The table below lists the density of states near the Fermi level and substitution energy of 19 point defects in crystals that contain magnesium. All values were calculated with PBEsol in VASP 6.6.1.

| crystal | crystal structure | defect | DOS within 0.4 eV of the Fermi level (states/eV per atom) | substitution energy (eV) |
|---|---|---|---|---|
| MgSnN2 | P-6m2 | O-doped, cell of 32 atoms | 0.05 | -3.686 |
| LiMg6MnO8 | P4/mmm | Cl-doped, cell of 32 atoms | 0.08 | 4.855 |
| LiMgSb | half-Heusler | Te-doped, cell of 24 atoms | 0.12 | -0.851 |
| Mg2CdSnSe4 | P4/mmm | Ga-doped, cell of 32 atoms | 0.13 | 0.293 |
| Li2Mg3As2Se | P4/mmm | I-doped, cell of 32 atoms | 0.16 | 1.033 |
| YMg2B6 | Cmmm | Hf-doped, cell of 36 atoms | 0.18 | -1.212 |
| MgGePb2N4 | I-4 | In-doped, cell of 32 atoms | 0.23 | 0.845 |
| Mg3Cu2As2Te | P4/mmm | Br-doped, cell of 32 atoms | 0.29 | -0.589 |
| MgAl3 | Cmmm | Si-doped, cell of 32 atoms | 0.35 | 0.190 |
| SrMgCuSb2 | P3m1 | Te-doped, cell of 30 atoms | 0.37 | -1.394 |
| MgCuSi | P-62m | Sn-doped, cell of 27 atoms | 0.38 | 0.165 |
| MgAu2Sn2Pb | R3m | Cd-doped, cell of 24 atoms | 0.39 | -0.205 |
| MgPd5P | P4/mmm | Cu-doped, cell of 28 atoms | 0.40 | 2.032 |
| MgZrSb2 | R-3m | S-doped, cell of 28 atoms | 0.46 | -1.735 |
| MgNi | CsCl type | Au-doped, cell of 32 atoms | 0.49 | -0.826 |
| MgW | Cmmm | Ag-doped, −1% biaxial strain in the (010) plane, cell of 36 atoms | 0.58 | -0.053 |
| Ca2Mg3In | R-3m | Au-doped, cell of 24 atoms | 0.60 | -1.120 |
| CaMgNi4 | F-43m | Cu-doped, cell of 24 atoms | 0.86 | 0.081 |
| LaMg2 | cubic Laves | Cd-doped, cell of 24 atoms | 0.97 | -0.544 |

If you compare the density of states near the Fermi level with the substitution energy, no clear pattern shows up in this table. We can split the table into two groups: 3 crystals that contain lithium, with a mean density of states near the Fermi level of 0.12 states/eV per atom, and the rest, with a mean of 0.42 states/eV per atom. All defects here are neutral, and their energies are for atoms exchanged with the pure elements.